**Minimum direct gaps of crystals that contain oxygen, calculated values**

Below are 8 crystals that contain oxygen with their minimum direct gaps. The values were calculated with LDA+U, using Quantum ESPRESSO. The crystal structures had been relaxed with PBE before these calculations. For completeness: the mean atomic mass is derived from the formula alone.

| crystal | structure | mean atomic mass (u) | minimum direct gap (eV) |
|---|---|---|---|
| Li2H2SO | Pm | 10.7 | 3.31 |
| TiSi2O6 | C2 | 22.2 | 4.32 |
| KLaHf2O6 | Amm2 | 63.1 | 3.79 |
| LaCuSO | P4/nmm | 62.6 | 2.05 |
| MgZn5O6 | Cm | 37.3 | 1.33 |
| LiLaSO | P4/nmm | 48.5 | 3.00 |
| Na2H2SO | Pm | 16.0 | 2.67 |
| Ba3Ti2SnO9 | Amm2 | 51.4 | 2.67 |

Sorting by minimum direct gap does not sort the mean atomic mass in any recognizable way. Of the crystals in the table, TiSi2O6 has the largest minimum direct gap, 4.32 eV, and MgZn5O6 the smallest minimum direct gap, 1.33 eV.